# Electron affinity, ionisation energy and band gap of films that contain selenium

The following table gives calculated values for the electron affinity, ionisation energy and band gap of 7 films that contain selenium. All values come from HSE06 calculations performed in VASP 6.6.1. The crystal structures used in these calculations had previously been relaxed with PBEsol.

| crystal | crystal structure | film | electron affinity (eV) | ionisation energy (eV) | band gap (eV) |
|---|---|---|---|---|---|
| RbLiSe(100) | P4/nmm | 20.5 Å | 1.540 | 4.55 | 3.0 |
| YInTeSe(11-20) | R3m | 6.3 Å | 2.891 | 4.58 | 1.7 |
| Zn5TeSeS3(100) | Imm2 | 7.9 Å | 3.154 | 5.66 | 2.5 |
| SnPb2TeSe2(100) | Imm2 | 4.4 Å | 3.291 | 4.85 | 1.6 |
| Zn2CdSe2S(11-20) | P3m1 | 10.1 Å | 3.610 | 6.40 | 2.8 |
| CdSe(110) | zinc blende | 6.4 Å | 3.752 | 6.17 | 2.4 |
| Hg2SeS(11-20) | P3m1 | 8.5 Å | 4.402 | 6.07 | 1.7 |

A higher ionisation energy is usually accompanied by a larger electron affinity in this table. An exception is Zn2CdSe2S(11-20) compared with Hg2SeS(11-20). Its ionisation energy is higher: 6.40 eV versus 6.07 eV. Its electron affinity is smaller: 3.610 eV versus 4.402 eV. The ionisation energy is highest for Zn2CdSe2S(11-20), with 6.40 eV, and lowest for RbLiSe(100), with 4.55 eV.